The table lists the maximum atomic spin moment and degree of spin polarisation near the Fermi level of 11 crystals of two elements, calculated with AM05 in SIESTA. The crystal structures had been relaxed with PBEsol before these calculations. The mean atomic mass depends only on the formula and is therefore not a calculated result.

\begin{tabular}{lrrrr}
\hline
crystal & structure & max. spin moment of an atom (μB) & mean atomic mass (u) & degree of spin polarisation (\%) \\
\hline
ZrFe2 & cubic Laves & 1.702 & 67.6 & 16 \\
Al3Co & R-3m & 0.401 & 35.0 & 16 \\
MnAs & Pnma & 1.655 & 64.9 & 37 \\
Ni7Ru & Fm-3m & 0.750 & 64.0 & 44 \\
FeAs & P6\_3/mmc & 1.635 & 65.4 & 49 \\
FeCo3 & C2/c & 2.405 & 58.2 & 49 \\
FeNi3 & Cu3Au type & 2.756 & 58.0 & 58 \\
YCo5 & P6/mmm & 1.415 & 63.9 & 74 \\
Ni7Pd & Fm-3m & 0.703 & 64.7 & 80 \\
Ni7Au & Fm-3m & 0.662 & 76.0 & 80 \\
VSe2 & Imma & 1.184 & 69.6 & 96 \\
\hline
\end{tabular}

The values show no clear connection between maximum atomic spin moment and degree of spin polarisation near the Fermi level. Of the crystals in the table, 4 contain iron. Their mean maximum atomic spin moment is 2.124 μB, while that of the others is 0.967 μB.